All values in the table come from HSE06@PBE calculations in GPAW 26.7.0, and they cover the maximum atomic spin moment and gap between filled and empty levels of 6 lead-doped crystals. All structures had been relaxed beforehand with r2SCAN.

```
crystal     crystal structure                             defect  max. spin moment of an atom (μB)  gap between filled and empty levels (eV)
GaInSe2                     –  Pb-doped, sheet, cell of 32 atoms                              0.14                                       0.7
Cs4AgAu3O4               Fmm2         Pb-doped, cell of 36 atoms                              0.14                                       1.0
GaBN2                    P3m1         Pb-doped, cell of 48 atoms                              0.16                                       1.1
AlPO4                  C222_1         Pb-doped, cell of 24 atoms                              0.19                                       1.4
NaHF2                    R-3m         Pb-doped, cell of 32 atoms                              0.20                                       1.3
InF3                     R-3c         Pb-doped, cell of 32 atoms                              0.29                                       1.1
```

On the whole, the maximum atomic spin moment rises with the gap between filled and empty levels in this table. Pb-doped AlPO4 doesn't follow this. Its gap between filled and empty levels is larger than that of Pb-doped InF3 (1.4 eV against 1.1 eV), yet its maximum atomic spin moment, 0.19 μB, is smaller than the 0.29 μB of Pb-doped InF3.